Here we compare density, volume per atom and band gap for 7 crystals that contain sulfur. The values come from calculations with r2SCAN, run in the unnamed code. One column is different. The mean atomic mass comes from the formula, not from the calculations.

| crystal | structure | density (g/cm³) | volume per atom (Å³) | mean atomic mass (u) | band gap (eV) |
|---|---|---|---|---|---|
| LiCuS | half-Heusler | 4.0 | 14.10 | 34.2 | 1.365 |
| Zn4S3O | P6_3mc | 4.5 | 17.36 | 46.7 | 1.954 |
| V2S5 | C2/c | 3.4 | 18.38 | 37.5 | 0.317 |
| Al3GaCd4As4S4 | R3m | 4.5 | 23.87 | 64.3 | 1.561 |
| Zn2TeS | P3m1 | 5.0 | 23.96 | 72.6 | 0.746 |
| GeSnSeS | R3m | 5.1 | 24.80 | 75.6 | 0.385 |
| Hg2SeS | P3m1 | 7.7 | 27.77 | 128.1 | 0.000 |

Crystals with a higher mean atomic mass mostly have a larger volume per atom as well. The trend is not strict. One exception is Zn4S3O compared with V2S5. The mean atomic mass of Zn4S3O is higher (46.7 u against 37.5 u). Its volume per atom, 17.36 Å³, is still smaller than the 18.38 Å³ of V2S5. The largest volume per atom belongs to Hg2SeS (27.77 Å³). The smallest volume per atom belongs to LiCuS (14.10 Å³).